Density of states near the Fermi level and Fermi velocity of elemental crystals

For 12 elemental crystals, the density of states near the Fermi level and Fermi velocity were calculated with PBE in GPAW 26.7.0 and collected in the table below.

| crystal | DOS within 0.2 eV of the Fermi level (states/eV per atom) | mean Fermi velocity (×10⁵ m/s) |
|---|---|---|
| Ti (I4/mmm) | 2.035 | 3.03 |
| Ca (I4/mmm) | 1.468 | 3.25 |
| Ni (I4/mmm) | 1.379 | 3.26 |
| Co (I4/mmm) | 1.307 | 3.47 |
| Rh (P6_3/mmc) | 1.591 | 3.91 |
| Mo (P6/mmm) | 1.357 | 4.01 |
| Rb (I4_1/amd) | 0.883 | 6.27 |
| Pb (diamond) | 0.303 | 7.68 |
| Hg (bcc) | 0.206 | 9.61 |
| Te (Pmc2_1) | 0.541 | 11.07 |
| Sn (Imma) | 0.493 | 12.39 |
| As (R-3m) | 0.440 | 15.73 |

Crystals with a higher density of states near the Fermi level tended to have a lower Fermi velocity. Not every crystal followed this tendency. Rh, with a density of states near the Fermi level of 1.591 states/eV per atom, had a higher density of states near the Fermi level than Ni (1.379 states/eV per atom), yet its Fermi velocity of 3.91 ×10⁵ m/s was higher than the 3.26 ×10⁵ m/s of Ni.